The table below lists the minimum optical phonon frequency, maximum zone-centre phonon frequency without LO shift and lattice parameter a of 7 crystals of space group P4mm that contain oxygen, as calculated with PBE in SIESTA.

\begin{tabular}{lrrr}
\hline
crystal & min. optical phonon at Γ (cm⁻¹) & max. phonon at Γ, no LO shift (cm⁻¹) & a (Å) \\
\hline
BaTiO3 & -136.63 & 559 & 4.0004 \\
ZrTiSn2O6 & -28.81 & 828 & 3.9579 \\
KNbO3 & -148.73 & 610 & 4.0088 \\
WMoO6 & -736.57 & 990 & 5.3345 \\
KNbSO2 & 90.45 & 492 & 3.8615 \\
RbNbO3 & 102.73 & 838 & 3.8590 \\
CaZrO3 & 75.77 & 590 & 4.0562 \\
\hline
\end{tabular}

A tendency can be seen in the table: a larger lattice parameter a mostly comes with a lower minimum optical phonon frequency. CaZrO3 and BaTiO3 form an exception: with lattice parameter a values of 4.0562 Å and 4.0004 Å, the minimum optical phonon frequency of CaZrO3 (75.77 cm⁻¹) is higher than that of BaTiO3 (−136.63 cm⁻¹). The largest lattice parameter a is found for WMoO6 and the smallest for RbNbO3. Negative entries in the phonon table should be read as imaginary frequencies. A structure that shows one is not stable in the form given.